## Density of states near the Fermi level and defect formation energy for a set of point defects in crystals that contain titanium

Calculations with PBEsol in Quantum ESPRESSO 7.5 gave the density of states near the Fermi level and defect formation energy of 7 point defects in crystals that contain titanium, which are collected in this table.

| crystal | crystal structure | defect | DOS within 0.4 eV of the Fermi level (states/eV per atom) | defect formation energy (eV) |
|---|---|---|---|---|
| TiNb3Co8 | P-4m2 | Nb vacancy (next to 12 Co and 4 Nb), cell of 23 atoms | 1.408 | 2.475 |
| TiTaAl2 | Amm2 | Ta vacancy (site 3 of 3), cell of 23 atoms | 0.716 | 1.823 |
| TiAl4Ni | Amm2 | C interstitial, cell of 37 atoms | 0.465 | 0.524 |
| TiWN | P3m1 | W vacancy, cell of 26 atoms | 0.447 | 2.138 |
| ZrHfTiN3 | P3m1 | Zr vacancy, cell of 23 atoms | 0.311 | 3.148 |
| HfTi2N3 | I4/mmm | Ti vacancy, cell of 29 atoms | 0.286 | 2.981 |
| Ti2CN | P4/mmm | Ti vacancy (next to 2 C and 4 N), cell of 31 atoms | 0.246 | 5.694 |

The highest density of states near the Fermi level in the table, 1.408 states/eV per atom, was found for the Nb vacancy in TiNb3Co8. The lowest, 0.246 states/eV per atom, was found for the Ti vacancy in Ti2CN. Crystals with a higher density of states near the Fermi level mostly had a lower defect formation energy. One counterexample was the Nb vacancy in TiNb3Co8, whose density of states near the Fermi level of 1.408 states/eV per atom was higher than that of the C interstitial in TiAl4Ni, at 0.465 states/eV per atom. Its defect formation energy, 2.475 eV, was nevertheless higher than the 0.524 eV found for the C interstitial in TiAl4Ni. Averaged over the 4 crystals that contain nitrogen, the density of states near the Fermi level was 0.323 states/eV per atom. For the rest it was 0.863 states/eV per atom. All defects were taken as neutral, with energies referred to atoms exchanged with the pure elements.